Here we look at 13 crystals that contain arsenic. Their maximum zone-centre phonon frequency without LO shift, mean nearest-neighbour distance and minimum optical phonon frequency were calculated with rev-vdW-DF2 in CP2K 2026.2 and are given in the table.

| crystal | structure | max. phonon at Γ, no LO shift (cm⁻¹) | mean nearest-neighbour distance (Å) | min. optical phonon at Γ (cm⁻¹) |
|---|---|---|---|---|
| B2AsN | P-4m2 | 836.06 | 1.7891 | 315 |
| B3AsP2 | Imm2 | 791.03 | 1.9792 | 221 |
| SrAs2C | R-3m | 1054.41 | 2.1328 | 72 |
| Al5As3P2 | R3m | 440.99 | 2.4231 | 55 |
| Ga2InAsP2 | P3m1 | 336.42 | 2.4539 | -108 |
| Ga3CuAs2Se2 | P-4m2 | 267.35 | 2.4580 | -38 |
| Ga3AlAs4 | I-42m | 348.35 | 2.4846 | 76 |
| Al3SbAsP | Imm2 | 397.35 | 2.4888 | 73 |
| MoAs | I4_1md | 278.87 | 2.5729 | 120 |
| In2AsP | P-4m2 | 283.27 | 2.6129 | 54 |
| As2Te2S | R3m | 216.27 | 2.7847 | -31 |
| CaHfAs2 | R-3m | 220.25 | 2.7912 | 107 |
| BaPbAsI | Pmm2 | 165.43 | 3.0629 | -32 |

Crystals with a larger mean nearest-neighbour distance mostly have a lower maximum zone-centre phonon frequency without LO shift. Al3SbAsP and Ga2InAsP2 go against this. Although Al3SbAsP has the larger mean nearest-neighbour distance of the two, 2.4888 Å against 2.4539 Å, its maximum zone-centre phonon frequency without LO shift is higher, 397.35 cm⁻¹ against 336.42 cm⁻¹.

Imaginary phonon frequencies are listed in the table as negative numbers. Where one appears, the structure is not stable in this form.